The values below are mean nearest-neighbour distance and surface energy of 13 films that contain carbon, computed with PET-OMAD-S as implemented in UPET.

```
crystal           crystal structure    film  mean nearest-neighbour distance (Å)  surface energy (J/m²)
Si2GeC(11-20)                   R3m   6.9 Å                                 2.00                   0.74
SiC7(11-20)                    P3m1   5.3 Å                                 1.43                   0.87
Si2GeSnC2(11-20)               P3m1   3.5 Å                                 1.93                   0.87
V2CN(110)                    P4/mmm   8.3 Å                                 1.98                   0.99
HfTa2V2C5(010)                 Immm   4.4 Å                                 2.06                   1.64
SiSnC2(11-20)                  P3m1   6.7 Å                                 1.92                   1.75
Si4GeC(110)                     P-1  13.8 Å                                 2.01                   1.81
TiTaC2(110)                  P4/mmm   8.8 Å                                 2.12                   1.82
TaCrC2(11-20)                 P-6m2   5.4 Å                                 1.96                   2.15
HfTiMo2C4(010)                 C2/m   7.8 Å                                 2.07                   3.14
Zr3Ti2VC6(010)                 C2/m  14.3 Å                                 2.12                   3.35
Hf2CN(10-10)                   R-3m   4.6 Å                                 2.09                   3.49
TiTa2NbC4(11-20)                R3m   4.7 Å                                 2.14                   3.72
```

Of all entries, TiTa2NbC4(11-20) has the largest mean nearest-neighbour distance, 2.14 Å, and SiC7(11-20) the smallest, 1.43 Å. In this table, surface energy and mean nearest-neighbour distance tend to rise together. Against this tendency, SiSnC2(11-20) combines a higher surface energy than Si2GeC(11-20) (1.75 J/m² against 0.74 J/m²) with a mean nearest-neighbour distance that is smaller (1.92 Å against 2.00 Å).